The table lists the densities of states near the Fermi level of 10 crystals of two elements, calculated with SCAN in VASP 6.6.1. All structures were relaxed with LDA before these calculations. The mean atomic mass column follows directly from each formula and was not calculated.

```
crystal  structure  DOS within 0.2 eV of the Fermi level (states/eV per atom)  mean atomic mass (u)
LuY        WC type                                                      1.591                131.94
Ta2N      I4_1/amd                                                      0.355                125.30
HfP      NiAs type                                                      0.445                104.73
Co2Pd    CdI2 type                                                      0.729                 74.76
Mo2N      I4_1/amd                                                      0.623                 68.64
Nb2S5         Cmmm                                                      0.535                 49.44
Nb2S5       I4/mmm                                                      0.405                 49.44
NbO2        rutile                                                      0.459                 41.63
V2N       I4_1/amd                                                      0.812                 38.63
SiC           Imm2                                                      0.179                 20.05
```

The highest density of states near the Fermi level belongs to LuY and the lowest density of states near the Fermi level to SiC. The data show no evident relation between the density of states near the Fermi level and the mean atomic mass.